Here we report the minimum optical phonon frequency, elastic constant C44, longitudinal speed of sound and transverse speed of sound for 16 crystals of space group P31m, all calculated with MACE-MPA-0 using MACE 0.3.16.

| crystal | min. optical phonon at Γ (cm⁻¹) | C44 (GPa) | longitudinal speed of sound (km/s) | transverse speed of sound (km/s) |
|---|---|---|---|---|
| NiBi2 | 41.0 | 9.2 | 2.42 | 1.15 |
| Mg3Si2GeSb6 | 14.3 | 7.2 | 3.35 | 1.26 |
| Zn6Te5Se | 43.6 | 18.2 | 3.77 | 2.00 |
| Zn6Te5S | 44.6 | 18.1 | 3.80 | 2.02 |
| In6As3P2N | 50.5 | 19.6 | 4.18 | 2.09 |
| Al2Ga3InAs3N3 | 77.4 | 35.5 | 4.92 | 2.61 |
| MgZn2Cd3O6 | 71.8 | 21.2 | 4.97 | 2.23 |
| GeSn6C5 | 79.9 | 38.6 | 5.08 | 2.58 |
| Ta5SiC6 | 73.9 | 91.4 | 5.19 | 2.39 |
| Zn5CuO6 | 80.8 | 29.3 | 5.57 | 2.44 |
| ScGa3In2N6 | 100.2 | 42.5 | 5.65 | 3.05 |
| MgZn5O6 | 98.9 | 36.2 | 6.05 | 2.85 |
| Al6As3P2N | 98.2 | 32.3 | 6.35 | 3.22 |
| Al3Ga2InP6 | 89.3 | 36.1 | 6.53 | 3.55 |
| Nb5SiC6 | 125.2 | 76.4 | 7.18 | 3.28 |
| Ti5SiC6 | 174.5 | 121.7 | 8.46 | 4.56 |

The data show a tendency for the minimum optical phonon frequency to follow the longitudinal speed of sound, so crystals with a higher longitudinal speed of sound mostly show a higher minimum optical phonon frequency. Al3Ga2InP6 and ScGa3In2N6 run against this tendency: Al3Ga2InP6 has the higher longitudinal speed of sound (6.53 km/s against 5.65 km/s), yet its minimum optical phonon frequency is lower (89.3 cm⁻¹ against 100.2 cm⁻¹). Mg3Si2GeSb6 shows the lowest minimum optical phonon frequency (14.3 cm⁻¹), while Ti5SiC6 shows the highest (174.5 cm⁻¹). The mean minimum optical phonon frequency is 113.4 cm⁻¹ among the 4 crystals that contain carbon and 67.5 cm⁻¹ among the others.